Crystals that contain oxygen and their calculated formation energy, maximum atomic spin moment and volume per atom

Listed below are the formation energy, maximum atomic spin moment and volume per atom of 11 crystals that contain oxygen. The numbers come from calculations with PBE+U as the method and VASP 6.6.1 as the code. Unlike the other columns, the mean atomic mass needs no calculation. It is fixed by the chemical formula.

```
crystal      structure  formation energy (eV/atom)  max. spin moment of an atom (μB)  mean atomic mass (u)  volume per atom (Å³)
V2MnNi2O8         Cmce                      -2.015                               4.5                 30.94                  11.6
NaCr4TlO8         Pmmn                      -2.055                               3.0                 40.24                  12.5
Na2Fe2O3F2        C2/m                      -2.104                               4.2                 27.07                  15.6
MnSbO4          C222_1                      -1.901                               3.9                 40.12                  13.0
TiFe4SnO8        I-4m2                      -2.057                               3.7                 37.00                  11.9
MgVMnO4           Cmcm                      -2.448                               4.5                 27.74                  12.1
YVW2O8            P2/c                      -2.619                               2.0                 52.96                  12.4
KV2CoO7           P2/c                      -2.116                               0.0                 28.36                  12.3
Sr6Co3NiO12         P1                      -2.323                               2.7                 43.33                  13.1
KVAgO3            Cmcm                      -1.821                               1.1                 40.98                  15.8
NaLi2Mn6O12        P-3                      -2.003                               3.7                 26.59                  10.1
```

For this set of crystals, knowing the mean atomic mass says little about the formation energy.